The Debye temperature and bulk modulus in this table rest on calculations with PET-OMat-S in UPET and cover 10 crystals that contain hafnium.

| crystal | structure | elastic Debye temperature (K) | bulk modulus (GPa) |
|---|---|---|---|
| HfTaNbN3 | P3m1 | 392 | 289 |
| ZrHfSn | P-62m | 271 | 111 |
| ZrHfTiAlN | Amm2 | 445 | 135 |
| HfTi2V2Si3 | Pmmm | 395 | 146 |
| Hf2TiVN4 | Cmmm | 550 | 246 |
| HfSi3Ge2C2 | P3m1 | 382 | 103 |
| ZrHfTi3MoN6 | Cm | 623 | 255 |
| Hf2VN3 | P2_1/m | 510 | 247 |
| HfNb3N4 | C2/m | 606 | 303 |
| HfCuSn | P6_3/mmc | 277 | 110 |

The table places ZrHfTi3MoN6 at the top in Debye temperature with 623 K and ZrHfSn at the bottom with 271 K. The table shows a tendency for the bulk modulus to be higher when the Debye temperature is higher.

Compared with HfTaNbN3, Hf2TiVN4 has a higher Debye temperature (550 K against 392 K) and still a bulk modulus that is lower (246 GPa against 289 GPa). The 6 crystals that contain nitrogen have a mean Debye temperature of 521 K, the others a mean of 331 K. A similar Debye temperature does not mean a similar bulk modulus: HfTaNbN3 has 392 K and 289 GPa, HfTi2V2Si3 has 395 K and 146 GPa.